The table below lists the change in volume per atom and distance to the site's neighbours of 10 point defects in crystals that contain gallium, calculated with PBE+D3(BJ) in CP2K.

```
crystal	crystal structure	defect	change in volume (%)	mean distance to neighbours (Å)
Ga3SbAs2	I-4m2	In-doped, cell of 30 atoms	1.45	2.6448
Al2GaSb3	P3m1	Si-doped, cell of 24 atoms	-2.26	2.4415
Ba7Ga4As9	Pmmn	Sr-doped, cell of 40 atoms	-0.82	3.2567
Ga2In2SbAs3	Amm2	12.5% Pb	1.38	2.8009
Ga2InSb3	I-4m2	Al-doped, cell of 30 atoms	-1.39	2.6709
GaP	I-4m2	25% Zn, +1.5% biaxial strain in the (001) plane	-0.90	2.3542
Ga2In3As2P3	Cm	S-doped, cell of 30 atoms	1.35	2.5930
Ga3In3As4P2	C222	N-doped, cell of 24 atoms	-3.77	2.1737
AlGa2InSb4	P3m1	Ge-doped, cell of 32 atoms	-1.71	2.4929
K3GaO3	C2/m	Ba-doped, cell of 28 atoms	3.62	2.7750
```

Of the crystals in the table, Ba-doped K3GaO3 has the largest change in volume per atom (3.62 %) and N-doped Ga3In3As4P2 the smallest (−3.77 %). As a general tendency, rather than a rule, the crystals with a larger change in volume per atom are also those with a larger distance to the site's neighbours. In-doped Ga3SbAs2 departs from this tendency: its change in volume per atom is larger than that of Sr-doped Ba7Ga4As9 (1.45 % against −0.82 %), yet its distance to the site's neighbours is smaller (2.6448 Å against 3.2567 Å).